# Elastic constant C13, shear modulus and mean nearest-neighbour distance of crystals that contain germanium

The table below gives elastic constant C13, shear modulus and mean nearest-neighbour distance for 11 crystals that contain germanium, calculated with PET-OMat-S using UPET 0.3.1.

```
crystal          structure  C13 (GPa)  shear modulus (GPa)  mean nearest-neighbour distance (Å)
Ge3C                 P-3m1      46.25                   44                                2.122
Hf2SiGeSe2           P-4m2      66.57                   69                                2.713
LaCoAgGe2            I-4m2      68.76                   47                                2.690
LaMnCoGe2            I-4m2      72.42                   50                                2.587
CeFeCoGe2            I-4m2      74.16                   67                                2.508
MgGeN2               P-6m2      74.41                   65                                2.047
LiFe3Co3Si3Ge          R3m      83.03                   79                                2.365
VGaGeC                 R3m      83.59                   24                                2.045
Zr4Hf2Ni3Pt3Ge6      P-4m2      97.92                   67                                2.600
Co4SiGe3                R3      97.94                   80                                2.350
Al3Ni5Ge2           P4/mmm     127.35                   26                                2.518
```

Of the crystals listed, Co4SiGe3 has the highest shear modulus (80 GPa) and VGaGeC the lowest (24 GPa). We see no clear connection between the mean nearest-neighbour distance and the shear modulus of these crystals. Averaging the shear modulus over the 3 crystals that contain silicon gives 76 GPa. The same average over the other crystals gives 49 GPa.